Values of Debye temperature and Poisson's ratio for 8 crystals that contain tantalum are given below. They were calculated with UPET at the PET-MAD-S 1.6 level.

```
crystal      structure  elastic Debye temperature (K)  Poisson's ratio
Ta2WCN2           P3m1                          551.1            0.205
TiTaNb2N4          R3m                          507.5            0.317
Zr3TaSi2Ge2         Pm                          407.4            0.257
TaVSe5             P-1                          292.1            0.171
TaP              P-62m                          292.1            0.340
TaWGe             P3m1                          291.1            0.323
Ta2SeS           P-6m2                          281.0            0.341
TaNb2W         Heusler                          233.1            0.370
```

Crystals with a higher Debye temperature mostly have a lower Poisson's ratio. The tendency does not hold for TiTaNb2N4 and TaVSe5. Here TiTaNb2N4 has the higher Debye temperature, 507.5 K against 292.1 K, but a higher Poisson's ratio, 0.317 against 0.171. TaVSe5 and TaWGe are close in Debye temperature (292.1 K, 291.1 K) but not in Poisson's ratio (0.171, 0.323).

Calculations of this kind do not show whether all of these crystals can be made. Some exist only on paper.